# Minimum optical phonon frequency and density of states near the Fermi level in crystals that contain ruthenium

This table gives calculated minimum optical phonon frequency and density of states near the Fermi level of 6 crystals that contain ruthenium. The calculations were done with RPBE in SIESTA 5.4.2. The mean atomic masses were not computed but derived from the formulas.

```
crystal           min. optical phonon at Γ (cm⁻¹)  mean atomic mass (u)  DOS within 0.2 eV of the Fermi level (states/eV per atom)
NiPtRu2 (P4/mmm)                             85.4                113.98                                                       1.80
NbRu (P4/mmm)                               130.8                 96.99                                                       1.24
RuMo (P4/mmm)                               146.5                 98.51                                                       1.11
RuW (P4/mmm)                                134.6                142.45                                                       1.02
TaRu (P4/mmm)                               137.4                141.01                                                       1.02
RuO2 (rutile)                               181.3                 44.36                                                       0.59
```

At 181.3 cm⁻¹, the minimum optical phonon frequency of RuO2 is the highest in the table. At 85.4 cm⁻¹, that of NiPtRu2 is the lowest. Crystals with higher densities of states near the Fermi level mostly have lower minimum optical phonon frequencies. RuMo and RuW go against this. RuMo has the higher density of states near the Fermi level (1.11 states/eV per atom against 1.02 states/eV per atom), yet its minimum optical phonon frequency, 146.5 cm⁻¹, is higher than that of RuW, 134.6 cm⁻¹.